I calculated the density of states near the Fermi level and Fermi velocity of 8 crystals of the NiAs type with LDA. The program used was SIESTA. The results are collected in the table. Before these calculations, all structures were relaxed with PBEsol. The mean atomic mass is not a calculated result. It follows directly from the chemical formula.

| crystal | mean atomic mass (u) | DOS within 0.2 eV of the Fermi level (states/eV per atom) | mean Fermi velocity (×10⁵ m/s) |
|---|---|---|---|
| BP | 20.9 | 0.26 | 10.3 |
| NiS | 45.4 | 0.62 | 3.6 |
| NbN | 53.5 | 0.21 | 4.7 |
| CrAs | 63.5 | 0.64 | 3.6 |
| MnAs | 64.9 | 0.78 | 3.2 |
| MoAs | 85.4 | 0.52 | 5.2 |
| CrTe | 89.8 | 0.73 | 3.6 |
| TaN | 97.5 | 0.26 | 4.9 |

Of all crystals in the table, MnAs has the highest density of states near the Fermi level, at 0.78 states/eV per atom. NbN has the lowest density of states near the Fermi level, at 0.21 states/eV per atom. The Fermi velocity and the density of states near the Fermi level seem to move in opposite directions. There may be exceptions to this.

One exception can be seen when MoAs is compared with NbN. MoAs has the higher Fermi velocity, 5.2 ×10⁵ m/s against 4.7 ×10⁵ m/s. But its density of states near the Fermi level is higher, 0.52 states/eV per atom against 0.21 states/eV per atom. A mean density of states near the Fermi level of 0.65 states/eV per atom is found for the 3 crystals that contain arsenic. The remaining crystals give a mean of 0.42 states/eV per atom.